Minimum direct gap and surface energy of films that contain tellurium

For 8 films that contain tellurium, we calculated minimum direct gap and surface energy with PBE in the unnamed plane-wave code. The results are in the table.

| crystal | crystal structure | film | minimum direct gap (eV) | surface energy (J/m²) |
|---|---|---|---|---|
| Sc2GeTe3Se(100) | Imm2 | 5.8 Å | 1.3 | 0.091 |
| CdHgTeS(11-20) | R3m | 4.5 Å | 1.5 | 0.093 |
| Sb4Te3Se3(010) | C2/m | 4.2 Å | 1.6 | 0.108 |
| CdTe(10-10) | wurtzite | 16.1 Å | 1.1 | 0.178 |
| PdTe2(001) | Pa-3 | 6.7 Å | 0.4 | 0.184 |
| MgHgTeSe(11-20) | R3m | 13.5 Å | 1.0 | 0.188 |
| ZnTe(110) | zinc blende | 8.7 Å | 1.7 | 0.235 |
| MgTe(10-10) | NiAs type | 14.7 Å | 1.5 | 0.403 |

In minimum direct gap, PdTe2(001) sits at the bottom with 0.4 eV. ZnTe(110) sits at the top with 1.7 eV. There is no clear trend between minimum direct gap and surface energy among these crystals.